## Change in volume per atom and substitution energy of oxygen-doped crystals

Calculated with MACE-MPA-0 in MACE, the change in volume per atom and substitution energy of 19 oxygen-doped crystals are summarized in the following table.

```
crystal    crystal structure                                                                defect  change in volume (%)  substitution energy (eV)
C                   I4_1/amd      O-doped, −1% biaxial strain in the (001) plane, cell of 32 atoms                   1.1                       3.3
YB2C2                 P4/mbm                                             O-doped, cell of 30 atoms                   2.8                       0.7
Hf3Nb5N8                Pmm2                                             O-doped, cell of 32 atoms                   0.2                      -0.8
ZrHfN2                    Pm                                             O-doped, cell of 24 atoms                   0.4                      -1.2
Ti3Zn3N                Fd-3m                                             O-doped, cell of 28 atoms                   0.6                      -1.4
Si5C                    P2/m                                             O-doped, cell of 24 atoms                   5.4                      -1.5
HfCu2P2                P-3m1                                             O-doped, cell of 30 atoms                   1.5                      -1.5
Zr2HfTiN4                R3m                                             O-doped, cell of 32 atoms                   0.4                      -1.6
Zr5HfN6                 Pmmm                                             O-doped, cell of 24 atoms                   0.4                      -1.6
Ta4N5                   I4/m                                             O-doped, cell of 36 atoms                   0.2                      -1.6
Zr2HfCN2                P3m1                                             O-doped, cell of 24 atoms                   0.2                      -1.6
Zr4C3N                  R-3m                                             O-doped, cell of 32 atoms                   0.0                      -1.8
Ti3CN2                 P-3m1                                             O-doped, cell of 24 atoms                   0.7                      -1.8
GaN                 wurtzite  O-doped, −0.75% biaxial strain in the (0001) plane, cell of 36 atoms                   0.4                      -1.9
GaAlP2                  P3m1                                             O-doped, cell of 36 atoms                  -2.2                      -2.3
AlIn3N4                   Cm                                             O-doped, cell of 32 atoms                   0.1                      -2.7
AlIn5N6                 P3m1                                             O-doped, cell of 48 atoms                   0.3                      -2.8
YSc2AlN4                  Cm                                             O-doped, cell of 32 atoms                  -0.5                      -3.3
ZrHfC2                  R-3m                                             O-doped, cell of 28 atoms                  -0.5                      -4.1
```

A higher substitution energy is, for most entries, accompanied by a larger change in volume per atom. For O-doped Hf3Nb5N8 and O-doped Ti3CN2, the trend does not hold: the substitution energy is -0.8 eV for O-doped Hf3Nb5N8 and -1.8 eV for O-doped Ti3CN2, whereas the change in volume per atom is 0.2 % and 0.7 %, respectively, so the change in volume per atom of O-doped Hf3Nb5N8 is smaller. A further exception is O-doped Ta4N5 compared with O-doped GaN: its substitution energy is higher (-1.6 eV against -1.9 eV), yet its change in volume per atom is smaller (0.2 % against 0.4 %). Of the crystals in the table, 4 contain aluminium. Their mean substitution energy is -2.8 eV, whereas that of the others is -1.2 eV. O-doped C shows the highest substitution energy in the set, 3.3 eV, and O-doped ZrHfC2 the lowest, -4.1 eV. Here, the defects carry no charge, and the energies refer to exchange of atoms with the pure elements.